Below are 14 crystals of space group I-4m2 that contain oxygen. For each, the Young's modulus, longitudinal speed of sound, Debye temperature and formation energy were calculated. The calculations used MACE-MPA-0 in MACE 0.3.16.

| crystal | Young's modulus (GPa) | longitudinal speed of sound (km/s) | elastic Debye temperature (K) | formation energy (eV/atom) |
|---|---|---|---|---|
| ScTaSi2O8 | 248 | 7.94 | 640.6 | -3.095 |
| YTaSi2O8 | 225 | 7.49 | 584.3 | -3.105 |
| ZrHfSiGeO8 | 222 | 7.24 | 555.3 | -3.014 |
| TaNbGa2O8 | 197 | 6.92 | 495.7 | -2.413 |
| Hf2TiNbO8 | 197 | 6.52 | 452.3 | -3.182 |
| ZrHfTiSiO8 | 185 | 7.26 | 517.5 | -3.314 |
| LaTaSi2O8 | 183 | 6.86 | 502.8 | -3.018 |
| ErScP2O8 | 171 | 6.86 | 543.7 | -3.142 |
| Sc2AsPO8 | 168 | 7.64 | 599.5 | -2.732 |
| Th2SiGeO8 | 154 | 5.84 | 404.1 | -3.251 |
| Na2LaLuO4 | 118 | 5.09 | 375.1 | -2.902 |
| LaScAs2O8 | 104 | 5.93 | 402.8 | -2.416 |
| Zn2CuO3 | 72 | 5.31 | 316.9 | -1.193 |
| CaZn2O3 | 71 | 5.51 | 341.0 | -1.978 |

The longitudinal speed of sound tends to follow the Debye temperature. It is mostly higher where the Debye temperature is higher. ErScP2O8 and TaNbGa2O8 break the tendency. With 543.7 K, the Debye temperature of ErScP2O8 is higher than the 495.7 K of TaNbGa2O8. Its longitudinal speed of sound, 6.86 km/s, is lower than the 6.92 km/s of TaNbGa2O8.